## Computed density, mean nearest-neighbour distance, density of states near the Fermi level and formation energy of selected crystals of space group R3m that contain carbon

For 8 crystals of space group R3m that contain carbon, the density, mean nearest-neighbour distance, density of states near the Fermi level and formation energy were calculated with PBEsol, using VASP 6.6.1, and are listed in the table.

```
crystal	density (g/cm³)	mean nearest-neighbour distance (Å)	DOS within 0.2 eV of the Fermi level (states/eV per atom)	formation energy (eV/atom)
VGaGeC	5.631	2.018	0.721	0.504
TiNbAsC	6.926	2.291	0.372	-0.772
Si3Sn2Pb2C3	7.069	2.271	0.223	0.345
Sc2Hf3PC4	8.796	2.309	0.262	-0.900
Sc2Hf3BC4	8.970	2.294	0.425	-0.636
HfTi3WC5	9.024	2.172	0.237	-0.758
Hf3TiC3N	11.440	2.234	0.194	-1.247
Hf3VC2N2	12.028	2.194	0.330	-1.325
```

On the whole, the density and the formation energy move in opposite directions: a higher density mostly goes with a lower formation energy. One exception is Sc2Hf3BC4. Its density of 8.970 g/cm³ is higher than the 6.926 g/cm³ of TiNbAsC, but its formation energy, −0.636 eV/atom, is higher than that of TiNbAsC, −0.772 eV/atom. The same kind of exception appears for HfTi3WC5 and Sc2Hf3PC4. Of the two, HfTi3WC5 has the higher density, 9.024 g/cm³ against 8.796 g/cm³, but its formation energy is higher: −0.758 eV/atom against −0.900 eV/atom for Sc2Hf3PC4. Of the crystals listed, 5 contain hafnium. Their mean formation energy is −0.973 eV/atom, compared with 0.026 eV/atom for the others. The formation energy ranges from −1.325 eV/atom for Hf3VC2N2 to 0.504 eV/atom for VGaGeC.